We calculated the defect formation energy and density of states near the Fermi level of 15 point defects in crystals that contain magnesium. The method was r2SCAN, and the program was VASP 6.6.1.

| crystal | crystal structure | defect | defect formation energy (eV) | DOS within 0.4 eV of the Fermi level (states/eV per atom) |
|---|---|---|---|---|
| LiMgSb | half-Heusler | Sb vacancy, cell of 23 atoms | 2.67 | 0.2 |
| MgAlB4 | Immm | Al vacancy, cell of 23 atoms | 2.02 | 0.2 |
| MgAu | CsCl type | Au vacancy, cell of 31 atoms | -0.16 | 0.3 |
| MgCu4Sn | F-43m | Cu vacancy, cell of 23 atoms | 1.13 | 0.3 |
| MgRuSn4 | I4/mcm | Ru-on-Mg antisite, cell of 24 atoms | 1.11 | 0.3 |
| LiMg2Pt | Heusler | Mg vacancy, cell of 31 atoms | 1.27 | 0.3 |
| Mg7Zn | P-6m2 | Mg vacancy (site 3 of 3), cell of 71 atoms | 0.86 | 0.3 |
| Mg6CuSb | Amm2 | Cu-on-Sb antisite, cell of 32 atoms | 1.01 | 0.3 |
| MgCuSn | half-Heusler | Sn vacancy, cell of 23 atoms | 2.31 | 0.3 |
| MgNbPt2 | P4/mmm | H interstitial, cell of 33 atoms | 0.31 | 0.4 |
| LiMg14Zr | Amm2 | Mg vacancy (site 2 of 7), cell of 31 atoms | 1.03 | 0.5 |
| MgTi2O4 | spinel | Mg vacancy, cell of 27 atoms | 1.68 | 0.5 |
| LaMgNi4 | F-43m | Mg vacancy, cell of 23 atoms | 0.44 | 0.8 |
| LaMg2 | cubic Laves | La vacancy, cell of 23 atoms | 2.16 | 0.9 |
| MgSc7 | P-6m2 | Sc vacancy (site 3 of 3), cell of 23 atoms | 1.97 | 1.6 |

Knowing the density of states near the Fermi level of a crystal in this table does not help predict its defect formation energy. Of all crystals listed, the Sb vacancy in LiMgSb has the highest defect formation energy (2.67 eV). The Au vacancy in MgAu has the lowest defect formation energy (-0.16 eV).